### Tabulated degree of spin polarisation near the Fermi level and net spin moment per atom of crystals of space group Cmmm

Calculations with rSCAN in VASP 6.6.1 provided the degree of spin polarisation near the Fermi level and net spin moment per atom of 10 crystals of space group Cmmm, which are listed in the table below. All calculations start from structures relaxed beforehand with PBE.

```
crystal	degree of spin polarisation (%)	net moment per atom (μB)
TiTaO4	76.0	0.138
CrCoCl2F2	100.0	0.167
NbRuO4	68.6	0.205
VCrO4	100.0	0.500
FeCoPd2	62.5	1.480
FeCoPt2	56.1	1.517
FeCoNi2	59.5	1.540
Co3Rh	60.3	1.669
Fe3Co2Pt	59.0	2.191
Fe3Co2Pd	63.7	2.193
```

- Along FeCoNi2 59.5 %, FeCoPd2 62.5 %, FeCoPt2 56.1 %, where only one element changes down its group, the degree of spin polarisation near the Fermi level follows no single direction.
- Crystals with a higher degree of spin polarisation near the Fermi level tend to have a smaller net spin moment per atom.
- Fe3Co2Pd and FeCoPt2 run against this tendency. Fe3Co2Pd has the higher degree of spin polarisation near the Fermi level of the two (63.7 % and 56.1 %), while its net spin moment per atom is larger (2.193 μB and 1.517 μB).
- The mean degree of spin polarisation near the Fermi level is 60.2 % among the 5 crystals that contain iron and 81.0 % among the others.